**The formation energy and lattice parameter b of crystals of space group I2_12_12_1 that contain arsenic from calculation**

The 11 crystals of space group I2_12_12_1 that contain arsenic in the table were treated with PBEsol in GPAW, and their formation energy and lattice parameter b are given as calculated.

```
crystal     formation energy (eV/atom)  b (Å)
AlGa3As2P2                      -0.377   5.58
MgSiAsP                         -0.347   5.88
MgSnAsP                         -0.284   6.03
MgGeAsP                         -0.262   5.91
AlGaSbAs                        -0.233   5.92
InCuAsCl                        -0.231   6.10
AlGaBiAs                        -0.127   6.02
MgGeSbAs                        -0.118   6.26
MgPbAsP                         -0.099   6.10
ZnSnSbAs                        -0.063   6.05
ZnPbSbAs                         0.062   6.11
```

The smallest lattice parameter b, 5.58 Å, belongs to AlGa3As2P2, and the largest, 6.26 Å, to MgGeSbAs. Crystals with a higher formation energy tend to have a larger lattice parameter b as well.

AlGaSbAs is an exception: its formation energy is higher than that of MgSnAsP (-0.233 eV/atom against -0.284 eV/atom), yet its lattice parameter b is smaller (5.92 Å against 6.03 Å). In the series MgSiAsP 5.88 Å, MgGeAsP 5.91 Å, MgSnAsP 6.03 Å, MgPbAsP 6.10 Å, where a single element descends one group of the periodic table, the lattice parameter b grows at each step. Averaged over the 3 crystals that contain gallium, the lattice parameter b is 5.84 Å, against 6.05 Å for the rest.